# The distance to the site's neighbours and change in volume per atom of point defects in crystals that contain silicon

We calculate the distance to the site's neighbours and change in volume per atom of 7 point defects in crystals that contain silicon with PBEsol, using the unnamed code, and collect the values in the table below.

```
crystal	crystal structure	defect	mean distance to neighbours (Å)	change in volume (%)
W3MoSi4Ge4	I4mm	25% In	2.7660	5.2
SiGe	R3m	25% P, +0.5% biaxial strain in the (0001) plane	2.3678	-1.4
SiGe3	P3m1	Bi-doped, cell of 48 atoms	2.6883	1.9
NiSi2	fluorite	Cd-doped, cell of 48 atoms	2.5132	1.2
Si2Ge2SnC	Cm	25% Bi	2.3481	1.4
Bi2SiO5	Cmc2_1	Ti-doped, cell of 32 atoms	2.1096	-1.4
Si2C3	R3m	As-doped, cell of 70 atoms	1.9275	0.2
```

- In most cases, a crystal with a larger change in volume per atom also has a larger distance to the site's neighbours.
- An exception is As-doped Si2C3: its change in volume per atom of 0.2 % is larger than that of SiGe with 25% P (−1.4 %), while its distance to the site's neighbours of 1.9275 Å is smaller than that of SiGe with 25% P (2.3678 Å).
- Averaged over the 4 crystals that contain germanium, the distance to the site's neighbours is 2.5425 Å, compared with 2.1834 Å for the rest.